We ran PBE+D3(BJ) calculations in GPAW for 9 sheets that contain selenium. The table shows the resulting interlayer binding energy and mean nearest-neighbour distance.

```
crystal                           form  binding energy of the two layers (J/m²)  mean nearest-neighbour distance (Å)
TiSeS           turned 180°, S over Ti                                     0.48                               2.4534
WSeS               parallel, Se over W                                     0.54                               2.4538
GaInSeS         turned 180°, Se over S                                     0.19                               2.5126
GeSe2             parallel, Se over Se                                     0.24                               2.5657
NbSe2    turned 180°, Se over a hollow                                     0.61                               2.5924
ZrSeS              parallel, S over Se                                     0.28                               2.5980
SnSeS          turned 180°, Se over Se                                     0.33                               2.6389
NbTeSe      parallel, Se over a hollow                                     0.61                               2.6578
HfSe2             parallel, Se over Se                                     0.28                               2.6728
```

TiSeS has the smallest mean nearest-neighbour distance of all entries. HfSe2 has the largest mean nearest-neighbour distance. The interlayer binding energy does not tell you much about the mean nearest-neighbour distance here. We see no clear trend.